**Computed maximum zone-centre phonon frequency without LO shift, Fermi velocity and minimum optical phonon frequency of selected crystals that contain oxygen**

The following entries cover 9 crystals that contain oxygen. Their maximum zone-centre phonon frequency without LO shift, Fermi velocity and minimum optical phonon frequency are calculated values, obtained with rev-vdW-DF2 in VASP. The mean atomic mass is not a calculated result but follows directly from the formula.

| crystal | structure | max. phonon at Γ, no LO shift (cm⁻¹) | mean Fermi velocity (×10⁵ m/s) | min. optical phonon at Γ (cm⁻¹) | mean atomic mass (u) |
|---|---|---|---|---|---|
| IrSO | P3m1 | 403.36 | 2.1 | 291.58 | 80.09 |
| AuO2 | R-3m | 454.58 | 2.2 | 338.46 | 76.32 |
| TaO2 | CdI2 type | 578.45 | 3.2 | 325.02 | 70.98 |
| CdCuO2 | P4/mmm | 581.45 | 6.1 | -185.70 | 51.99 |
| CdFeO2 | P4/mmm | 561.30 | 3.3 | 98.22 | 50.06 |
| NiO | P4/nmm | 607.40 | 2.0 | 170.05 | 37.35 |
| CuO2 | R-3m | 474.64 | 2.2 | 258.26 | 31.85 |
| CoO2 | CdI2 type | 562.19 | 1.6 | 459.37 | 30.31 |
| MgCuO2 | P4mm | 703.25 | 6.4 | -218.93 | 29.96 |

As a rule, though not without exceptions, the crystals whose minimum optical phonon frequency is higher have the lower Fermi velocity. One exception is TaO2: its minimum optical phonon frequency of 325.02 cm⁻¹ is higher than the 170.05 cm⁻¹ of NiO, but its Fermi velocity, 3.2 ×10⁵ m/s, is higher than that of NiO, 2.0 ×10⁵ m/s. The 3 crystals that contain copper have a mean Fermi velocity of 4.9 ×10⁵ m/s, against 2.4 ×10⁵ m/s for the others. In the table of phonon frequencies, a negative value denotes an imaginary frequency, which indicates that the structure is not stable in this form.